We calculate the formation energy and volume per atom of 7 crystals of space group R3m with r2SCAN, using the unnamed code, and collect the results in the table below.

```
crystal     formation energy (eV/atom)  volume per atom (Å³)
B4AsP3                         -0.3751                12.164
WSiC2                           0.2445                11.616
Ga2In2AsN3                     -0.1684                16.074
Ga4AsP3                        -0.5024                20.851
SnPb4TeSe4                     -0.5907                30.024
Al4AsP3                        -0.7140                21.112
In4AsP3                        -0.3751                26.422
```

You can see a tendency for the volume per atom to be smaller where the formation energy is higher. In4AsP3 does not fit this tendency: its formation energy is higher than that of Ga4AsP3 (-0.3751 eV/atom against -0.5024 eV/atom), yet its volume per atom is larger, 26.422 Å³ against 20.851 Å³. Split the table into the 4 crystals that contain phosphorus and the rest. The mean formation energy is -0.4916 eV/atom in the first group and -0.1715 eV/atom in the second. The formation energy is highest for WSiC2, at 0.2445 eV/atom, and lowest for Al4AsP3, at -0.7140 eV/atom.